For each of 9 crystals of 5 elements, the table gives the formation energy and density of states near the Fermi level as calculated with PBEsol in VASP.

```
crystal        structure  formation energy (eV/atom)  DOS within 0.2 eV of the Fermi level (states/eV per atom)
Al4NiCuRhRu         Pmm2                     -0.6745                                                        0.5
KLaZrBiO6          F-43m                     -2.3481                                                        0.2
K2In2TeSO2          Pmm2                     -1.0228                                                        0.2
LaScTiBiO6            R3                     -2.8795                                                        0.3
CoNi2PtSi2Ge2         Pm                     -0.4928                                                        0.3
VPdPt2Si2Ge2          Pm                     -0.4830                                                        0.6
CoNiPd2Si2Sn2         Pm                     -0.3559                                                        0.3
AlGa2InP2N2           P2                     -0.3033                                                        0.1
Ba2Fe2S2OF2       I4/mmm                     -2.0272                                                        0.5
```

The values of formation energy span the interval between LaScTiBiO6, with -2.8795 eV/atom, and AlGa2InP2N2, with -0.3033 eV/atom. No clear pattern links the formation energy to the density of states near the Fermi level in these data.